**Calculated elastic constant C13 and mean nearest-neighbour distance for crystals that contain zinc**

This file covers 14 crystals that contain zinc. Their elastic constant C13 and mean nearest-neighbour distance are results of calculations with SevenNet-0 in SevenNet 0.13.0, not measured values. The mean atomic mass is not a calculated result. It follows directly from the chemical formula.

| crystal | structure | mean atomic mass (u) | C13 (GPa) | mean nearest-neighbour distance (Å) |
|---|---|---|---|---|
| ZnPb2Te3 | P-3m1 | 143.76 | 34.64 | 3.103 |
| ZnGeTe2 | R-3m | 98.30 | 34.04 | 2.923 |
| MgZnSe2 | P4/mmm | 61.91 | 50.43 | 2.725 |
| ZnAlPb | P4mm | 99.85 | 39.89 | 2.725 |
| ZnHgTeSe | R3m | 118.14 | 31.09 | 2.640 |
| ZnCuSi | P-62m | 52.34 | 97.76 | 2.440 |
| Zn3TeS2 | R3 | 64.64 | 38.76 | 2.424 |
| Ba2Ca2Zn3HgO8 | P4/mmm | 54.97 | 25.40 | 2.170 |
| HfZn2PbO6 | R3 | 61.24 | 94.68 | 2.044 |
| MgHfZnSnO6 | R3 | 48.29 | 106.82 | 2.039 |
| ZnSnO3 | R3c | 46.42 | 116.36 | 2.036 |
| LiZn5O3F5 | R3m | 34.06 | 63.92 | 2.013 |
| HfZn2SiO6 | R3 | 43.33 | 149.52 | 1.881 |
| HfZn4SiO8 | I-4 | 42.58 | 99.81 | 1.851 |

Of the crystals listed, HfZn2SiO6 has the highest elastic constant C13 (149.52 GPa) and Ba2Ca2Zn3HgO8 the lowest (25.40 GPa). The elastic constant C13 and the mean atomic mass broadly move in opposite directions: where the elastic constant C13 is higher, the mean atomic mass is usually lower. One case that departs from this is ZnAlPb, whose elastic constant C13 of 39.89 GPa exceeds the 25.40 GPa of Ba2Ca2Zn3HgO8, while its mean atomic mass of 99.85 u is higher than the 54.97 u of Ba2Ca2Zn3HgO8. Separating the 4 crystals that contain hafnium from the others gives mean values of the elastic constant C13 of 112.71 GPa and 53.23 GPa, respectively. ZnPb2Te3 and ZnGeTe2 differ little in the elastic constant C13, at 34.64 GPa and 34.04 GPa, but their mean atomic mass, 143.76 u and 98.30 u, is distinctly different.